## Crystals that contain antimony: formation energy and volume per atom

The table below lists the formation energy and volume per atom of 19 crystals that contain antimony, calculated with MACE-MPA-0 in MACE.

| crystal | formation energy (eV/atom) | volume per atom (Å³) |
|---|---|---|
| BSbO4 (I-4) | −1.812 | 13.598 |
| ScHfV2Al4Sb4 (C222) | −0.102 | 19.394 |
| Fe2CuAuSb2 (P-4m2) | 0.194 | 17.033 |
| EuCd2Sb2 (P-3m1) | −0.512 | 30.171 |
| In3Sb (Pmm2) | 0.034 | 27.756 |
| AlInSb2N4 (P-4m2) | 0.148 | 16.214 |
| MgGeSb2 (R3m) | −0.001 | 32.754 |
| ZnNiSb (half-Heusler) | −0.231 | 17.738 |
| GaInSb2 (P3m1) | −0.130 | 32.881 |
| Al2SbP (R-3m) | −0.145 | 19.504 |
| MgCoAgSb (Pmn2_1) | 0.014 | 17.530 |
| Cu3SbS4 (I-42m) | −0.234 | 19.937 |
| Ga6Sb3AsP2 (P31m) | −0.228 | 25.882 |
| K2Pb2SbP (P3m1) | −0.256 | 36.191 |
| Ta4Fe4Bi3Sb (P-43m) | 0.164 | 17.674 |
| AlGaBSb3 (C222_1) | 0.093 | 25.630 |
| In4SbAs3 (I-42m) | −0.203 | 31.261 |
| Al2GaIn4BSb8 (Cm) | 0.004 | 31.403 |
| TaSbO5 (I4mm) | −2.079 | 18.970 |

In the table, K2Pb2SbP has the largest volume per atom and BSbO4 the smallest, with values of 36.191 Å³ and 13.598 Å³ respectively. Setting the volume per atom beside the formation energy, we see no recognizable trend in the values of this table. The 4 crystals that contain gallium have a mean volume per atom of 28.949 Å³, while the remaining ones average 22.382 Å³.